Listed: elastic constant C44 and Debye temperature of 16 crystals that contain palladium, computed with PET-MAD-S 1.6 in UPET.

| crystal | structure | C44 (GPa) | elastic Debye temperature (K) |
|---|---|---|---|
| PdP2 | Pa-3 | 57 | 463 |
| Al5Pd | I4/mcm | 44 | 456 |
| ZnAl4Pd | R-3m | 51 | 435 |
| Cu2PdH2 | I4/mmm | 47 | 333 |
| Mg3Pd2 | P-3m1 | 30 | 298 |
| Cu4PdSn | F-43m | 43 | 272 |
| CaPd | CsCl type | 26 | 247 |
| SrPd2 | cubic Laves | 37 | 232 |
| InAuPd2 | P-3m1 | 56 | 214 |
| CdPd2 | cubic Laves | 44 | 211 |
| BaZnPdSb2 | P4/nmm | 33 | 211 |
| PdPtPbSb | P3m1 | 34 | 184 |
| La2Ga4Pd3Ir | P4mm | 25 | 167 |
| InAu2Pd | P4/mmm | 23 | 158 |
| K4PdPt | R-3m | 9 | 146 |
| Pd2Pb3 | P-3m1 | 18 | 124 |

Of all entries, PdP2 has the highest Debye temperature (463 K) and Pd2Pb3 the lowest (124 K). A higher Debye temperature mostly goes with a higher elastic constant C44 here.

The trend is not followed by Mg3Pd2 and CdPd2. The Debye temperature of Mg3Pd2 is higher (298 K, against 211 K for CdPd2), while the elastic constant C44 of Mg3Pd2, at 30 GPa, is lower than the 44 GPa of CdPd2. A close match in Debye temperature is found for InAuPd2 and BaZnPdSb2, at 214 K and 211 K. In elastic constant C44 they are clearly apart, at 56 GPa and 33 GPa.

Calculations of this kind do not show whether all of these crystals can be made. Some exist only on paper.